Work function and maximum atomic spin moment for single layers

For 10 single layers I ran LDA calculations in VASP 6.6.1. The table gives the resulting work function and maximum atomic spin moment. The geometries come from an earlier PBE relaxation.

| crystal | work function (eV) | max. spin moment of an atom (μB) |
|---|---|---|
| MnPTe3 | 4.7 | 3.75 |
| InFe3Cl4O4 | 6.8 | 3.70 |
| MnFeP2Te6 | 4.8 | 2.62 |
| CrSe2 | 5.6 | 2.40 |
| NbCrS4 | 5.9 | 2.19 |
| FeNi3S4 | 5.1 | 1.32 |
| HfVSe2S2 | 5.8 | 1.02 |
| FeNiS2 | 4.9 | 0.91 |
| ZrVSe2S2 | 5.8 | 0.90 |
| NbFeS4 | 5.8 | 0.77 |

Of all entries, InFe3Cl4O4 has the largest work function (6.8 eV) and MnPTe3 the smallest (4.7 eV). The work function and the maximum atomic spin moment show no clear connection here.